This file covers 8 crystals of space group Immm that contain nitrogen. Their minimum direct gaps are results of calculations with HSE06 in VASP 6.6.1, not measured values. All calculations start from structures previously relaxed with PBE. The mean atomic mass is determined by the formula and is therefore independent of the method used.

| crystal | mean atomic mass (u) | minimum direct gap (eV) |
|---|---|---|
| Sc2AlN3 | 26.5 | 2.92 |
| Sc2GaN3 | 33.6 | 2.86 |
| YSc2N3 | 36.8 | 1.62 |
| Sc2InN3 | 41.1 | 2.87 |
| LuSc2N3 | 51.2 | 1.74 |
| Y2InN3 | 55.8 | 2.59 |
| Sc2BiN3 | 56.8 | 1.67 |
| YIn2N3 | 60.1 | 1.45 |

A larger minimum direct gap goes, for most of the crystals, with a lower mean atomic mass. Y2InN3 and YSc2N3 run against the tendency: with a minimum direct gap of 2.59 eV against 1.62 eV, Y2InN3 has the larger minimum direct gap, whereas its mean atomic mass, 55.8 u against 36.8 u, is higher. For Sc2AlN3 2.92 eV, Sc2GaN3 2.86 eV, Sc2InN3 2.87 eV, where one element descends its group, the minimum direct gap follows no single direction. Although their minimum direct gap is almost equal, 2.92 eV for Sc2AlN3 and 2.87 eV for Sc2InN3, the mean atomic mass differs markedly: 26.5 u against 41.1 u.